### Band gap, Poisson's ratio and Debye temperature for a set of crystals of space group C2

The table below lists the band gap, Poisson's ratio and Debye temperature of 6 crystals of space group C2, calculated with GFN1-xTB in tblite. Keep in mind that the mean atomic mass is given by the formula. It is not an output of the calculations.

| crystal | band gap (eV) | Poisson's ratio | mean atomic mass (u) | elastic Debye temperature (K) |
|---|---|---|---|---|
| Zr3HfSe7S | 0.54 | 0.270 | 86.4 | 221.71 |
| TaSi5Ge6 | 0.00 | 0.362 | 63.1 | 266.94 |
| Si5Ge6Sn | 0.37 | 0.294 | 57.9 | 345.58 |
| SiGe7Sn2C10 | 2.38 | 0.245 | 44.7 | 588.89 |
| Si3Ge5Sn2C10 | 2.19 | 0.246 | 40.2 | 635.46 |
| Si5SnC6 | 1.97 | 0.239 | 27.6 | 812.85 |

With 0.362, the Poisson's ratio of TaSi5Ge6 is the highest in this table. The Poisson's ratio of Si5SnC6, 0.239, is the lowest. The band gap and the Poisson's ratio tend to move in opposite directions in this table, although not every pair of crystals follows the pattern. SiGe7Sn2C10 and Si5SnC6 go against this tendency. The band gap is 2.38 eV for SiGe7Sn2C10 and 1.97 eV for Si5SnC6, so it is larger for SiGe7Sn2C10, but the Poisson's ratio of SiGe7Sn2C10 is higher: 0.245 compared with 0.239.